## Results for films that contain nitrogen: electron affinity, minimum direct gap and ionisation energy

I computed the electron affinity, minimum direct gap and ionisation energy for 10 films that contain nitrogen with optB88-vdW, using CP2K 2026.2, and collect the results in the following table. All structures were first relaxed with PBE, and I used them as they were.

```
crystal,crystal structure,film,electron affinity (eV),minimum direct gap (eV),ionisation energy (eV)
Sc4AlInN6(010),Pmmn,14.2 Å,3.106,0.5,3.6
ScN(001),rock salt,9.0 Å,3.698,0.1,3.8
Sc5InN6(010),C2/m,14.5 Å,3.380,0.6,3.9
Sc3InN4(11-20),R-3m,8.1 Å,3.512,0.6,4.1
HfAlN2F(11-20),P-6m2,11.6 Å,3.752,0.5,4.3
B2PN(11-20),R3m,8.7 Å,4.591,1.2,5.1
AlGaB2N4(11-20),P3m1,4.3 Å,3.760,1.5,5.3
Ga2PN(11-20),P3m1,7.1 Å,4.629,1.0,5.6
ZnGeN2(100),Pna2_1,11.0 Å,4.760,1.0,5.8
Si3N4(0001),P6_3/m,5.9 Å,4.146,2.2,6.4
```

The minimum direct gap is largest for Si3N4(0001), with 2.2 eV, and smallest for ScN(001), with 0.1 eV. In most cases, the crystal with the higher ionisation energy also has the larger minimum direct gap. I note an exception in HfAlN2F(11-20) and Sc5InN6(010): HfAlN2F(11-20) has the higher ionisation energy (4.3 eV, against 3.9 eV for Sc5InN6(010)), while its minimum direct gap of 0.5 eV is smaller than the 0.6 eV of Sc5InN6(010). Comparing ZnGeN2(100) with AlGaB2N4(11-20) gives another exception: although ZnGeN2(100) has the higher ionisation energy, 5.8 eV against 5.3 eV, its minimum direct gap (1.0 eV) is smaller than that of AlGaB2N4(11-20) (1.5 eV). The mean minimum direct gap is 0.5 eV among the 4 crystals that contain scandium and 1.2 eV among the others.